### Calculated mean nearest-neighbour distance, minimum direct gap and density of crystals that contain nitrogen

AM05 calculations performed in SIESTA provide the mean nearest-neighbour distance, minimum direct gap and density of the 15 crystals that contain nitrogen collected here. The mean atomic mass is not a result of the calculations but follows directly from the chemical formula.

| crystal | structure | mean nearest-neighbour distance (Å) | mean atomic mass (u) | minimum direct gap (eV) | density (g/cm³) |
|---|---|---|---|---|---|
| SrHfN2 | R-3m | 2.34 | 73.53 | 0.8 | 8.67 |
| ZrNF | half-Heusler | 2.24 | 41.41 | 3.7 | 5.97 |
| SrZn2N2 | P-3m1 | 2.22 | 49.28 | 0.6 | 6.18 |
| YScAlN3 | P3m1 | 2.21 | 33.81 | 1.4 | 4.97 |
| Sc2AlInN4 | I-4m2 | 2.14 | 35.97 | 1.5 | 5.42 |
| LiZnN | half-Heusler | 2.11 | 28.78 | 0.7 | 4.97 |
| ScGaIn4N6 | P3 | 2.07 | 54.83 | 1.0 | 6.16 |
| MgSiN2 | R-3m | 1.99 | 20.10 | 5.0 | 3.90 |
| ScAl2N3 | P3m1 | 1.93 | 23.49 | 3.0 | 3.31 |
| AlGa2N3 | R3 | 1.92 | 34.74 | 2.6 | 5.16 |
| GaAlN2 | P3m1 | 1.92 | 31.18 | 2.8 | 4.70 |
| AlN | zinc blende | 1.90 | 20.49 | 4.2 | 3.23 |
| MgSiN2 | Pna2_1 | 1.83 | 20.10 | 4.5 | 3.09 |
| Si2N2O | Cmc2_1 | 1.68 | 20.04 | 5.3 | 2.80 |
| BN | wurtzite | 1.56 | 12.41 | 8.3 | 3.48 |

Among these crystals, SrHfN2 has the highest density (8.67 g/cm³) and Si2N2O the lowest density (2.80 g/cm³). Density and mean atomic mass are positively correlated in this set: crystals whose density is higher mostly have a higher mean atomic mass. Compared with MgSiN2 (Pna2_1), BN combines a higher density (3.48 g/cm³ versus 3.09 g/cm³) with a lower mean atomic mass (12.41 u versus 20.10 u), contrary to the tendency stated above. The lower density of MgSiN2 (Pna2_1) compared with BN, despite its heavier atoms, follows from its volume per atom of 10.81 Å³, against 5.93 Å³. Density being mean atomic mass over volume per atom, no other factor is involved. For the crystals that contain silicon, 3 in number, the density averages 3.26 g/cm³. The others average 5.18 g/cm³. Calculations of this kind do not show whether all of these crystals can be made, and some of them exist only on paper.